## Crystals of space group Pm-3m, with calculated longitudinal speed of sound, mean nearest-neighbour distance, Debye temperature and Young's modulus

Listed below are 11 crystals of space group Pm-3m with their longitudinal speed of sound, mean nearest-neighbour distance, Debye temperature and Young's modulus, as calculated with PET-OMat-S in UPET.

| crystal | longitudinal speed of sound (km/s) | mean nearest-neighbour distance (Å) | elastic Debye temperature (K) | Young's modulus (GPa) |
|---|---|---|---|---|
| Bi | 2.639 | 3.2790 | 137.72 | 47.68 |
| Zn4TeSe3 | 3.783 | 2.7480 | 255.24 | 71.37 |
| Sn3PbS4 | 3.980 | 2.9453 | 241.02 | 66.49 |
| Co3PbN | 4.629 | 2.1306 | 354.68 | 170.29 |
| TlCo3N | 5.031 | 2.1061 | 381.75 | 199.35 |
| NaLi3Cl4 | 5.162 | 2.6591 | 374.80 | 46.31 |
| TiTa3B4 | 5.999 | 2.2894 | 490.39 | 319.03 |
| Sc3SnN | 6.203 | 2.4170 | 462.09 | 164.78 |
| Ru3GaC | 6.505 | 2.1759 | 515.12 | 333.88 |
| ScRu3C | 6.938 | 2.2077 | 562.03 | 360.49 |
| Sc3GaC | 7.232 | 2.4278 | 569.09 | 193.84 |

Of the crystals listed, Bi had the largest mean nearest-neighbour distance, 3.2790 Å, and TlCo3N had the smallest mean nearest-neighbour distance, 2.1061 Å. The crystals with the higher Young's modulus generally had the smaller mean nearest-neighbour distance. Not every crystal followed this tendency. TiTa3B4, with a Young's modulus of 319.03 GPa, had a higher Young's modulus than Co3PbN (170.29 GPa), yet its mean nearest-neighbour distance of 2.2894 Å was larger than the 2.1306 Å of Co3PbN.